The following table contains calculated minimum direct gap and electronic permittivity for 13 crystals of two elements. The calculations were done with PBE in Quantum ESPRESSO. The crystal structures had been relaxed with PBEsol before these calculations. The mean atomic mass follows from the formula alone and is not a result of the calculations.

```
crystal	structure	minimum direct gap (eV)	electronic relative permittivity	mean atomic mass (u)
PbBr2	rutile	2.7	5.05	122
SrTe	rock salt	2.4	6.14	108
GaN	zinc blende	1.8	5.87	42
AlP	zinc blende	3.2	8.13	29
MgS	rock salt	3.8	5.42	28
TiO2	I4_1/amd	2.5	6.59	27
TiO2	P4_2/mnm	1.9	7.69	27
MgO	P4_2/mnm	3.5	2.94	20
MgO	wurtzite	3.5	3.02	20
MgO	rock salt	4.8	3.21	20
SiO2	P3_221	6.1	2.46	20
BeO	wurtzite	7.7	3.10	13
Li3N	P6/mmm	1.3	5.86	9
```

The electronic permittivity and the minimum direct gap mostly move in opposite directions in this table: a higher electronic permittivity usually goes with a smaller minimum direct gap. This does not hold for AlP and Li3N. Although the electronic permittivity of AlP is higher (8.13 compared with 5.86), its minimum direct gap of 3.2 eV is larger than the 1.3 eV of Li3N. Another exception concerns MgO (rock salt) and MgO (P4_2/mnm). Although the electronic permittivity of MgO (rock salt) is higher (3.21 compared with 2.94), its minimum direct gap (4.8 eV) is larger than that of MgO (P4_2/mnm) (3.5 eV). The lowest electronic permittivity in this set is that of SiO2 (2.46), and the highest is that of AlP (8.13).